# Table of surface energy and mean nearest-neighbour distance for films with (100) faces

Surface energy and mean nearest-neighbour distance were calculated for 9 films with (100) faces with PET-OMat-S in UPET and are collected below.

```
crystal	crystal structure	film	surface energy (J/m²)	mean nearest-neighbour distance (Å)
LiGaSeS(100)	Pmn2_1	5.8 Å	0.273	2.3348
Li2VAlO4(100)	Pmmn	10.1 Å	0.580	1.8769
BaNi2AsP(100)	I4mm	5.9 Å	0.678	2.4429
LiLaBi2(100)	P4/nmm	9.1 Å	0.712	2.9608
Si2CN4(100)	Aea2	13.8 Å	1.203	1.4912
Si3C(100)	Pmn2_1	6.7 Å	1.303	1.8531
LiFeP(100)	P4/nmm	9.2 Å	1.514	2.3116
Ta2AsP(100)	Imm2	5.0 Å	2.321	2.4881
VNi2(100)	Immm	5.0 Å	2.709	2.4202
```

Surface energy and mean nearest-neighbour distance show no consistent trend here. Averaged over the 4 crystals that contain lithium, the surface energy is 0.770 J/m². Over the rest it is 1.643 J/m².